**Single layers that contain sulfur: mean nearest-neighbour distance, effective electron mass and effective hole mass**

Here we turn to 16 single layers that contain sulfur. Their mean nearest-neighbour distance, effective electron mass and effective hole mass, as calculated with PBEsol in GPAW 26.7.0, are listed in the table that follows.

| crystal | mean nearest-neighbour distance (Å) | electron mass (mₑ) | hole mass (mₑ) |
|---|---|---|---|
| Sb2Te2S | 2.880 | 0.12 | 0.318 |
| Pb8Se5S3 | 2.739 | 0.13 | 0.128 |
| Pb8SeS7 | 2.674 | 0.14 | 0.151 |
| Ge4TeSeS2 | 2.470 | 0.18 | 0.185 |
| In4TeSeS2 | 2.603 | 0.20 | 0.230 |
| Ga2TeS | 2.470 | 0.22 | 0.208 |
| GeS2 | 2.242 | 0.29 | 0.665 |
| Hf2TiSnS8 | 2.475 | 0.35 | 0.327 |
| Hf4SeS7 | 2.540 | 0.37 | 0.226 |
| ZrHfTiSnS8 | 2.483 | 0.39 | 0.329 |
| B2CS | 1.699 | 0.46 | 0.418 |
| WMoSeS3 | 2.414 | 0.46 | 0.511 |
| ZrS2 | 2.547 | 0.46 | 0.244 |
| B6SeC3S2 | 1.711 | 0.47 | 0.388 |
| WMoSe3S | 2.455 | 0.49 | 0.538 |
| PtSnS4 | 2.413 | 0.50 | 0.459 |

- On the whole, crystals with a larger effective electron mass tend to have a smaller mean nearest-neighbour distance, although the trend is not without exceptions.
- The tendency does not hold for ZrS2 and GeS2. With a larger effective electron mass (0.46 mₑ against 0.29 mₑ), ZrS2 still has a larger mean nearest-neighbour distance (2.547 Å against 2.242 Å).
- Splitting the table into the 4 crystals that contain tellurium and those that do not, we find mean values of the effective electron mass of 0.18 mₑ and 0.38 mₑ respectively.
- Of the crystals in the table, PtSnS4 has the largest effective electron mass, 0.50 mₑ, and Sb2Te2S the smallest, 0.12 mₑ.